### Calculated lattice parameter a and density of crystals of space group Pm-3

The table below lists the lattice parameter a and density of 9 crystals of space group Pm-3, calculated with SevenNet-l3i5 in SevenNet. The mean atomic mass is not a result of the calculations but follows directly from the formula.

| crystal | a (Å) | density (g/cm³) | mean atomic mass (u) |
|---|---|---|---|
| Cr6AlSi | 4.5570 | 6.441 | 46 |
| V6SiGe | 4.7385 | 6.342 | 51 |
| NaDyPd6O8 | 5.8275 | 7.988 | 60 |
| V6NiSn | 4.8202 | 7.162 | 60 |
| V6InSn | 4.9817 | 7.242 | 67 |
| CoAgMo6 | 4.9731 | 10.024 | 93 |
| Nb6InSn | 5.3398 | 8.627 | 99 |
| Ta6InSn | 5.3340 | 14.435 | 165 |
| Ta6AuPd | 5.2315 | 16.110 | 174 |

There is a tendency for the density to be higher where the lattice parameter a is larger. This does not hold for NaDyPd6O8 and Ta6AuPd. The lattice parameter a of NaDyPd6O8 is larger (5.8275 Å against 5.2315 Å), while its density is lower (7.988 g/cm³ against 16.110 g/cm³). Replacing one element by the next heavier member of its group does not move the lattice parameter a consistently one way: V6InSn 4.9817 Å, Nb6InSn 5.3398 Å, Ta6InSn 5.3340 Å. Taking only the 3 crystals that contain vanadium, the mean lattice parameter a comes to 4.8468 Å. The remaining crystals give 5.2105 Å.